This table holds calculated lattice parameters a of 11 crystals of the WC type. Method: PBEsol, program: VASP. The atomic mass column is taken from the chemical formula alone.

| crystal | mean atomic mass (u) | a (Å) |
|---|---|---|
| LiC | 9.48 | 2.306 |
| RhRu | 101.99 | 2.688 |
| TiNi | 53.28 | 2.743 |
| AlN | 20.49 | 2.818 |
| AlRu | 64.03 | 2.860 |
| AlRh | 64.95 | 2.889 |
| SiSb | 74.92 | 3.141 |
| MgCd | 68.36 | 3.208 |
| InN | 64.41 | 3.216 |
| PbSb | 164.48 | 3.344 |
| LuSc | 109.96 | 3.377 |

LuSc has the largest lattice parameter a in the table, 3.377 Å, and LiC the smallest, 2.306 Å. A higher mean atomic mass is mostly found in crystals whose lattice parameter a is larger. Compare InN and RhRu: the lattice parameter a is larger for InN (3.216 Å, against 2.688 Å), but the mean atomic mass is lower (64.41 u, against 101.99 u).